Crystals of space group Amm2: density and volume per atom

We calculated the density and volume per atom of 11 crystals of space group Amm2 with r2SCAN. The calculations used VASP. The table gives the results. The mean atomic mass is not a calculated result. It follows from the formula.

\begin{tabular}{lrrr}
\hline
crystal & density (g/cm³) & mean atomic mass (u) & volume per atom (Å³) \\
\hline
ZnCdSi4O10 & 4.65 & 28 & 10.047 \\
Ti2VSi3 & 4.60 & 38 & 13.884 \\
HfGeO4 & 3.75 & 53 & 23.250 \\
BaTi2PbO6 & 6.97 & 54 & 12.772 \\
Ba2ScTaO6 & 7.01 & 60 & 14.127 \\
WMoN2 & 12.51 & 77 & 10.217 \\
Ta2MoCN2 & 12.10 & 83 & 11.386 \\
Zr3Ta3Mo2Si4 & 9.29 & 93 & 16.692 \\
Ga2In2Sb3P & 5.37 & 96 & 29.581 \\
In7Au4Bi & 10.17 & 150 & 24.499 \\
TaReW & 18.90 & 184 & 16.134 \\
\hline
\end{tabular}

The highest density in the table belongs to TaReW (18.90 g/cm³). The lowest density belongs to HfGeO4 (3.75 g/cm³). Density and mean atomic mass mostly rise together. A higher density usually comes with a higher mean atomic mass. Compare WMoN2 with Ga2In2Sb3P. The density of WMoN2 is higher, at 12.51 g/cm³ against 5.37 g/cm³. But its mean atomic mass is lower, at 77 u against 96 u. Although the atoms of Ga2In2Sb3P are heavier on average, Ga2In2Sb3P has the lower density. Its atoms occupy more space, 29.581 Å³ against 10.217 Å³ for WMoN2. This fully explains the difference. On average, the density is 11.82 g/cm³ for the 4 crystals that contain tantalum. For the rest, it is 6.86 g/cm³.